Point defects in crystals that contain germanium: maximum gap near the Fermi level, maximum shift of a host atom and defect formation energy

Listed here are 10 point defects in crystals that contain germanium with their maximum gap near the Fermi level, maximum shift of a host atom and defect formation energy, as calculated with PBE in GPAW.

| crystal | crystal structure | defect | max. gap near the Fermi level (eV) | max. shift of a host atom (Å) | defect formation energy (eV) |
|---|---|---|---|---|---|
| ZnGeP2 | I-42d | Ge vacancy, cell of 31 atoms | 0.7 | 0.122 | 4.097 |
| SiGeO4 | C222_1 | F interstitial, cell of 25 atoms | 3.5 | 0.481 | 0.430 |
| SiGe4 | C2/m | Si-on-Ge antisite (site 4 of 4), cell of 30 atoms | 0.3 | 0.046 | -0.025 |
| Si2GeN4 | I-42d | H interstitial, cell of 29 atoms | 2.4 | 0.233 | 2.299 |
| Si3Ge5 | Cm | Si-on-Ge antisite (site 7 of 10), cell of 32 atoms | 0.3 | 0.050 | 0.035 |
| ZrHfGe2O8 | I-4 | Ge vacancy (site 2 of 2), cell of 23 atoms | 3.1 | 0.193 | 10.493 |
| Ge2TeS | Cm | Te-on-S antisite, cell of 36 atoms | 0.5 | 0.217 | 0.400 |
| SiGe | Imm2 | Li interstitial, −1.2% biaxial strain in the (110) plane, cell of 33 atoms | 0.4 | 0.087 | 0.455 |
| Ge2N2O | Cmc2_1 | O interstitial, cell of 31 atoms | 2.0 | 0.543 | 1.008 |
| Si4Ge | R3m | Li interstitial, cell of 31 atoms | 0.5 | 0.099 | 0.436 |

The maximum shift of a host atom ranges from 0.046 Å for the Si-on-Ge antisite in SiGe4 to 0.543 Å for the O interstitial in Ge2N2O. Where one crystal has a larger maximum shift of a host atom than another, its maximum gap near the Fermi level is usually larger too. The maximum gap near the Fermi level of the O interstitial in Ge2N2O is smaller than that of the Ge vacancy in ZrHfGe2O8 (2.0 eV against 3.1 eV), even though the O interstitial in Ge2N2O has the larger maximum shift of a host atom (0.543 Å against 0.193 Å). All defects here are neutral. Their energies refer to atoms exchanged with the pure elements.